### Crystals that contain lead: minimum direct gaps

What follows is a table of minimum direct gaps for 7 crystals that contain lead, computed with MGGAC in VASP 6.6.1. The crystal structures had been relaxed with r2SCAN before these calculations. Mean atomic mass in the table comes from the formula, not from the calculations.

| crystal | structure | mean atomic mass (u) | minimum direct gap (eV) |
|---|---|---|---|
| Pb3Te2Se | I4/mmm | 159 | 0.923 |
| HfPbO3 | P6_3/mmc | 87 | 3.486 |
| HfSnPb2O6 | P4/mmm | 81 | 3.009 |
| ZrHfPb2O6 | P4/mmm | 78 | 2.912 |
| HfTiPb2O6 | P4/mmm | 74 | 1.958 |
| La2ZrPbO6 | R32 | 67 | 2.103 |
| ZrAl2PbO6 | R32 | 45 | 2.811 |

In this table, mean atomic mass and minimum direct gap don't appear to be related in any clear way. For the 4 entries that contain hafnium, the mean minimum direct gap comes to 2.841 eV. The remaining crystals average 1.946 eV.